The following table holds calculated values. It gives the maximum atomic spin moments for 13 crystals of three elements. The calculations used PBE+rVV10L in VASP. All structures had already been relaxed with PBE. This is a different method from the one used for the values. Mean atomic mass comes directly from the formula. The calculations do not produce it.

```
crystal	structure	mean atomic mass (u)	max. spin moment of an atom (μB)
TiIn3O6	R3	48.83	0.3
TiNb3Co8	P-4m2	66.50	0.4
TiInO3	R3c	42.14	0.5
Ta4Co7Ge6	Im-3m	92.48	0.6
Ti3InO6	R3	35.44	0.9
VCr3C4	Pmmm	31.87	1.3
LiV2O4	P2_1/m	24.69	1.4
Fe4Si3Sn	R3	53.29	1.5
TaCrN2	P-6	65.24	1.6
VIrO3	R3c	58.23	1.7
MnNiP	P-62m	48.20	2.4
Fe2CoPt	Pmm2	91.43	2.9
Mn3AgN	Pm-3m	57.34	3.3
```

Sorting these crystals by maximum atomic spin moment gives no clear pattern in the mean atomic mass.